### Calculated defect formation energy and gap between filled and empty levels for silicon interstitials

The table below lists the defect formation energy and gap between filled and empty levels of 9 silicon interstitials, calculated with PBE in CP2K 2026.2.

```
crystal   crystal structure                                                                       defect  defect formation energy (eV)  gap between filled and empty levels (eV)
CdSiN2                  R3m                                            Si interstitial, cell of 29 atoms                           0.0                                     0.646
SiGe               wurtzite                                            Si interstitial, cell of 49 atoms                           3.2                                     0.000
Si3N4                  P31c                                            Si interstitial, cell of 29 atoms                           8.3                                     0.804
SiO2                     C2                                            Si interstitial, cell of 25 atoms                          11.7                                     2.947
SiGe4                  R-3m                                            Si interstitial, cell of 31 atoms                           3.4                                     0.000
HfPtSi         half-Heusler                                            Si interstitial, cell of 25 atoms                           3.5                                     0.249
Si2GeN4                  Cc                                            Si interstitial, cell of 29 atoms                           7.4                                     1.564
Si                      R-3                                            Si interstitial, cell of 33 atoms                           2.7                                     0.000
Si4Ge3Sn                 Pm  Si interstitial, +0.75% biaxial strain in the (100) plane, cell of 33 atoms                           3.1                                     0.000
```

Crystals with a higher defect formation energy tend to have a larger gap between filled and empty levels as well. The trend does not hold for every pair. The Si interstitial in SiGe4 has the higher defect formation energy (3.4 eV against 0.0 eV), yet its gap between filled and empty levels is smaller than that of the Si interstitial in CdSiN2 (0.000 eV against 0.646 eV). Only neutral defects are considered, and the reference for exchanged atoms is the pure elements.